### Effective electron mass and minimum direct gap of crystals that contain magnesium: calculated values

For 7 crystals that contain magnesium, the effective electron mass and minimum direct gap were calculated with LDA using GPAW 26.7.0, and the values are given below. The structures used here had been relaxed beforehand with r2SCAN. The mean atomic mass is included for reference and follows from the formula rather than from the calculations.

| crystal | structure | electron mass (mₑ) | minimum direct gap (eV) | mean atomic mass (u) |
|---|---|---|---|---|
| MgPb2TeO6 | Fm-3m | 0.462 | 2.51 | 66.2 |
| MgHfIn2O6 | P-3m1 | 0.297 | 1.41 | 52.8 |
| Mg2InAgS4 | I-42m | 0.185 | 1.48 | 49.9 |
| Sr2MgTeO6 | Fm-3m | 0.371 | 2.50 | 42.3 |
| KMg2InS4 | I-42m | 0.271 | 2.08 | 41.3 |
| Mg2HfGeO6 | Cc | 0.407 | 3.22 | 39.6 |
| MgZn3O4 | Cm | 0.207 | 1.28 | 35.6 |

Crystals with a larger effective electron mass tend to have a larger minimum direct gap as well. Against the trend, a larger effective electron mass is found for MgPb2TeO6 than for Mg2HfGeO6 (0.462 mₑ and 0.407 mₑ), whereas the minimum direct gap of MgPb2TeO6 is smaller: 2.51 eV, compared with 3.22 eV.